The table below gives degree of spin polarisation near the Fermi level and density of states near the Fermi level for 7 crystals that contain nitrogen, all calculated with r2SCAN using Quantum ESPRESSO. Structure relaxation was done earlier with PBE, and I kept those structures here.

| crystal | structure | degree of spin polarisation (%) | DOS within 0.2 eV of the Fermi level (states/eV per atom) |
|---|---|---|---|
| TiNbN2 | P-6m2 | 52 | 0.16 |
| TaMnN2 | P-6m2 | 84 | 0.25 |
| Cu6PdRuN2 | P4/mmm | 72 | 0.39 |
| TiCr4CN4 | P3m1 | 18 | 0.43 |
| Zr3VN4 | Cmmm | 17 | 0.47 |
| Mn6PdRuN2 | P4/mmm | 20 | 0.73 |
| CrFeCN | P3m1 | 12 | 0.80 |

Where the density of states near the Fermi level is higher, the degree of spin polarisation near the Fermi level is usually lower. TaMnN2 does not fit the trend. Compared with TiNbN2, its density of states near the Fermi level is higher (0.25 states/eV per atom against 0.16 states/eV per atom), while its degree of spin polarisation near the Fermi level is higher (84 % against 52 %). Of all entries, TaMnN2 has the highest degree of spin polarisation near the Fermi level, at 84 %, and CrFeCN has the lowest, at 12 %.